## Computed formation energy and volume per atom for crystals that contain terbium

The table below lists formation energy and volume per atom for 13 crystals that contain terbium, calculated with PBE in VASP. Note on the mass column: it is determined by the formula and involves no calculation.

```
crystal               formation energy (eV/atom)  mean atomic mass (u)  volume per atom (Å³)
TbNi2Sn2 (P4/nmm)                         -0.492                102.75                  19.5
TbMnB3 (Cmcm)                             -0.346                 49.26                  11.2
Tb6Cr16Si6Ge (Fm-3m)                      -0.110                 69.88                  16.0
TbCoPb (Pmc2_1)                           -0.208                141.69                  21.6
TbCoRh4 (Cmcm)                            -0.190                104.92                  16.1
TbTiFe11C (Imm2)                          -0.091                 59.51                  12.5
Tb2VB4 (Ibam)                              0.071                 58.86                  15.7
PrTb2Ni3 (Pnma)                           -0.388                105.81                  20.8
Tb3GaCo3 (Cmcm)                           -0.336                103.33                  18.9
Tb2NiSi2 (C2/m)                           -0.805                 86.54                  19.1
Tb4MnSb2 (I4/m)                           -0.522                133.45                  28.2
TbNi3Sn2 (P-62m)                          -0.446                 95.40                  17.6
TbFeP2 (P4/nmm)                           -1.002                 69.18                  16.5
```

The largest volume per atom in the table belongs to Tb4MnSb2 (28.2 Å³), the smallest to TbMnB3 (11.2 Å³). Mean atomic mass tends to follow volume per atom: the entries with a larger volume per atom mostly show a higher mean atomic mass. Compare Tb2NiSi2 with TbCoRh4: volume per atom 19.1 Å³ against 16.1 Å³, so Tb2NiSi2 has the larger volume per atom. Its mean atomic mass, 86.54 u, is still lower than the 104.92 u of TbCoRh4.